## Calculated formation energy and density of states at the Fermi level of crystals that contain hydrogen

Table entries give the formation energy and density of states at the Fermi level for 10 crystals that contain hydrogen. These values come from PBEsol calculations carried out in the unnamed code.

| crystal | structure | formation energy (eV/atom) | DOS at the Fermi level (states/eV per atom) |
|---|---|---|---|
| MgPb2H6 | I4/mmm | 0.2763 | 0.075 |
| CsYGa4H4 | P2/m | -0.2641 | 0.095 |
| CdPb2H6 | I4/mmm | 0.3914 | 0.107 |
| ZnSn2H6 | I4/mmm | 0.3581 | 0.123 |
| ZnGe2H6 | I4/mmm | 0.4681 | 0.126 |
| CsSrGa4H4 | P2/m | -0.2783 | 0.141 |
| CuPb2H6 | I4/mmm | 0.3376 | 0.148 |
| ZnPb2H6 | I4/mmm | 0.3436 | 0.151 |
| HgPb2H6 | I4/mmm | 0.4259 | 0.206 |
| CsEuGa4H4 | P2/m | -0.2829 | 0.397 |

The density of states at the Fermi level does not follow the formation energy in any evident way. A mean formation energy of -0.2751 eV/atom is found for the 3 crystals that contain gallium. The rest of the table gives a mean of 0.3716 eV/atom. CsSrGa4H4 and CsEuGa4H4 have nearly the same formation energy, at -0.2783 eV/atom and -0.2829 eV/atom. Their densities of states at the Fermi level, however, differ clearly: 0.141 states/eV per atom and 0.397 states/eV per atom. These calculations say nothing about whether every crystal listed can be made. Some of the crystals exist only on paper.